### Table of films with (0001) faces with density of states near the Fermi level and work function

The table lists density of states near the Fermi level and work function for 15 films with (0001) faces. I calculated all values with PW91 in SIESTA. The geometries come from an earlier PBEsol relaxation.

| crystal | crystal structure | film | DOS within 0.2 eV of the Fermi level (states/eV per atom) | work function (eV) |
|---|---|---|---|---|
| CoIr2(0001) | CdI2 type | 6.4 Å | 1.570 | 5.35 |
| FeCoIr(0001) | – | 12 Å, Ir at the surface | 1.212 | 5.25 |
| FeCoPt(0001) | – | 12 Å, Pt at the surface | 0.716 | 5.14 |
| FeCo2(0001) | – | 12 Å, Co at the surface | 1.192 | 4.87 |
| FeCoPd(0001) | – | 12 Å, Pd at the surface | 0.798 | 4.85 |
| GaFe3(0001) | P6_3/mmc | 8.2 Å | 0.712 | 4.64 |
| TaNb2Ru9(0001) | P-3m1 | 20.0 Å | 1.081 | 4.42 |
| Nb3Te4(0001) | P6_3/m | 9.0 Å | 0.945 | 4.26 |
| Mn3Sn(0001) | P6_3/mmc | 8.5 Å | 0.986 | 4.22 |
| TaSi2(0001) | P6_422 | 4.4 Å | 0.596 | 4.20 |
| Al2Ni2Pt(0001) | – | 10 Å, Pt at the surface | 0.504 | 4.12 |
| Ti(0001) | hcp | 13.8 Å | 1.438 | 3.92 |
| Al3Ni2(0001) | – | 10 Å, Al at the surface | 0.244 | 3.87 |
| Al2InNi2(0001) | – | 10 Å, In at the surface | 0.355 | 3.73 |
| TiAl2Ni2(0001) | – | 10 Å, Ti at the surface | 0.533 | 1.75 |

CoIr2(0001) has the highest density of states near the Fermi level in the table, 1.570 states/eV per atom. Al3Ni2(0001) has the lowest, 0.244 states/eV per atom. A higher density of states near the Fermi level tends to go with a larger work function, though not in every case.

Compare Ti(0001) and FeCoPt(0001). The density of states near the Fermi level of Ti(0001) is higher (1.438 states/eV per atom against 0.716 states/eV per atom), but its work function, 3.92 eV, is smaller than that of FeCoPt(0001), 5.14 eV. I split the table: 4 crystals contain nickel, with a mean density of states near the Fermi level of 0.409 states/eV per atom. The rest have a mean of 1.022 states/eV per atom.